# Calculated minimum optical phonon frequency and shear modulus of crystals that contain vanadium

I run PET-MAD-S 1.6 calculations in UPET for 21 crystals that contain vanadium, and the table shows the resulting minimum optical phonon frequency and shear modulus.

```
crystal      structure  min. optical phonon at Γ (cm⁻¹)  shear modulus (GPa)
HfTi2VN4          Pmm2                           188.23                  183
Ta2VCN2           Amm2                           178.69                  183
VWSi4             C2/m                           206.90                  170
Ti3VC4          I4/mmm                           205.46                  168
Ta5NbV2C8         P2/m                            66.11                  160
NbV2Si6           C2/m                           173.05                  139
NbV2CN2           Immm                            24.44                  134
VWN             P4/nmm                            76.86                  116
VMoGe4          P2_1/m                            94.33                  111
Ti4V3MoN4         Pmm2                           139.58                   97
Ba2VInO6        P4/mmm                          −455.24                   90
TaV2       cubic Laves                           146.33                   79
Ta3V3GaGe           R3                           100.40                   69
V5Sn              Cmmm                           122.94                   66
V2In            I4/mmm                           173.41                   65
V2Pb2O7          Fd-3m                          −337.49                   59
NbVSiGe           Pmmm                           −89.79                   57
Ta3VO10            P-4                            56.47                   50
TiVGe2            Pmmm                           −37.00                   49
ScVPb2O6          Amm2                            49.39                   42
K6NbVSe8            R3                            19.74                    5
```

Compare NbV2Si6 and V2In. Their minimum optical phonon frequency is nearly equal, 173.05 cm⁻¹ against 173.41 cm⁻¹, yet the shear modulus is 139 GPa for the one and 65 GPa for the other. The minimum optical phonon frequency and the shear modulus mostly go together. A higher minimum optical phonon frequency usually comes with a higher shear modulus. V2In and Ta5NbV2C8 go against this: V2In has the higher minimum optical phonon frequency (173.41 cm⁻¹ against 66.11 cm⁻¹), yet its shear modulus is lower, 65 GPa against 160 GPa. Another exception comes from V5Sn and NbV2CN2. The minimum optical phonon frequency of V5Sn is higher, at 122.94 cm⁻¹ compared with 24.44 cm⁻¹ for NbV2CN2, but V5Sn still shows a shear modulus of 66 GPa, which is lower than the 134 GPa of NbV2CN2.

The negative values in the table mark imaginary frequencies, and an imaginary frequency shows that the structure isn't stable in this form.